Calculated density and Young's modulus of crystals that contain sulfur

I calculated the density and Young's modulus of 14 crystals that contain sulfur with SevenNet-l3i5 in SevenNet 0.13.0 and list the results in the table below.

| crystal | structure | density (g/cm³) | Young's modulus (GPa) |
|---|---|---|---|
| Li2S | P6_3/mmc | 1.78 | 31 |
| BaS2 | C2/c | 3.67 | 32 |
| NaLiAl2S4 | P3m1 | 1.97 | 38 |
| Mg4TeSeS2 | Cm | 2.87 | 45 |
| Li2VSeS | Cmm2 | 3.05 | 45 |
| BaSO3 | Pnma | 4.21 | 47 |
| YTaPb2S6 | C2/m | 5.88 | 53 |
| Ba4SO3 | Cmce | 5.28 | 55 |
| CrFeNi4S8 | F-43m | 4.65 | 58 |
| Pb2SeS | C2/m | 7.64 | 59 |
| Co3Ni3Sn4Te3S | Cm | 7.78 | 61 |
| Zn7HgSeS7 | Pm | 4.65 | 67 |
| Ni2SbPS2 | P2_1 | 5.78 | 82 |
| CaYAsS | P4/mmm | 4.07 | 92 |

Crystals with a higher density tend to have a higher Young's modulus as well. An exception is found for YTaPb2S6 and CaYAsS: the density of YTaPb2S6 is higher (5.88 g/cm³ against 4.07 g/cm³), yet its Young's modulus is lower (53 GPa against 92 GPa).